## Table of minimum optical phonon frequency, maximum zone-centre phonon frequency without LO shift and density for crystals that contain germanium

Each row is one of 9 crystals that contain germanium. The columns hold minimum optical phonon frequency, maximum zone-centre phonon frequency without LO shift and density. The values come from MACE-MPA-0 calculations run in MACE 0.3.16.

| crystal | structure | min. optical phonon at Γ (cm⁻¹) | max. phonon at Γ, no LO shift (cm⁻¹) | density (g/cm³) |
|---|---|---|---|---|
| Pd5Pt3Ge8 | Pm | 46 | 214.9 | 10.613 |
| Ti3PdSi2Ge2 | Pm | 70 | 282.2 | 5.791 |
| SiGeSn2 | P2_1/m | 39 | 314.6 | 5.000 |
| Ti3Ir3Si2Ge | P-62m | 77 | 373.6 | 10.498 |
| Si2Ge5Sn3 | R3m | 35 | 377.4 | 4.971 |
| Ca2CdGeO5 | Pmm2 | −27 | 740.0 | 3.109 |
| HfGeO4 | Cmmm | 134 | 762.7 | 7.790 |
| Mg2TiGeO6 | P4/mmm | −227 | 828.5 | 4.061 |
| ZrSi2GeO8 | I-4 | −52 | 895.9 | 4.868 |

The density ranges from 3.109 g/cm³ for Ca2CdGeO5 to 10.613 g/cm³ for Pd5Pt3Ge8. A higher density tends to go with a higher minimum optical phonon frequency.

Compare Pd5Pt3Ge8 with HfGeO4. The density of Pd5Pt3Ge8, 10.613 g/cm³, is higher than the 7.790 g/cm³ of HfGeO4. The minimum optical phonon frequency of Pd5Pt3Ge8, 46 cm⁻¹, is lower than the 134 cm⁻¹ of HfGeO4. This goes against the tendency. For the 4 crystals that contain oxygen, the density averages 4.957 g/cm³. For all others it averages 7.375 g/cm³.

Phonon frequencies below zero in this table are imaginary frequencies written as negative numbers. Such a frequency shows that the structure is not stable as given. Not every crystal listed here is known to be synthesizable. Some are hypothetical.